# Computed formation energy, band gap and volume per atom for crystals of space group P1 that contain oxygen

We calculated the formation energy, band gap and volume per atom of 8 crystals of space group P1 that contain oxygen with PBEsol, using VASP 6.6.1, and the results are given below. The mean atomic mass was not a calculated result but followed from the formula.

```json
[
  {"crystal": "MgZnSn6O8", "formation energy (eV/atom)": -1.4487, "mean atomic mass (u)": 58.1, "band gap (eV)": 0.898, "volume per atom (Å³)": 17.09},
  {"crystal": "BPS3O", "formation energy (eV/atom)": -0.7492, "mean atomic mass (u)": 25.7, "band gap (eV)": 2.538, "volume per atom (Å³)": 16.77},
  {"crystal": "Ti3GeN4O2", "formation energy (eV/atom)": -1.5651, "mean atomic mass (u)": 30.4, "band gap (eV)": 2.228, "volume per atom (Å³)": 15.83},
  {"crystal": "BPSO3", "formation energy (eV/atom)": -1.8064, "mean atomic mass (u)": 20.3, "band gap (eV)": 4.753, "volume per atom (Å³)": 12.84},
  {"crystal": "AlIn3P2O10", "formation energy (eV/atom)": -2.0895, "mean atomic mass (u)": 37.1, "band gap (eV)": 2.476, "volume per atom (Å³)": 12.35},
  {"crystal": "AlInPO5", "formation energy (eV/atom)": -2.2986, "mean atomic mass (u)": 31.6, "band gap (eV)": 3.084, "volume per atom (Å³)": 11.49},
  {"crystal": "Mg3Ti2ZnSi2O12", "formation energy (eV/atom)": -2.7865, "mean atomic mass (u)": 24.1, "band gap (eV)": 3.418, "volume per atom (Å³)": 10.88},
  {"crystal": "K2Li8NbSbO10", "formation energy (eV/atom)": -2.1040, "mean atomic mass (u)": 23.1, "band gap (eV)": 3.618, "volume per atom (Å³)": 10.81}
]
```

A larger volume per atom tended to go with a higher formation energy. This did not hold for MgZnSn6O8 and BPS3O. MgZnSn6O8 had a larger volume per atom (17.09 Å³, against 16.77 Å³ for BPS3O), and yet its formation energy was lower: -1.4487 eV/atom against -0.7492 eV/atom.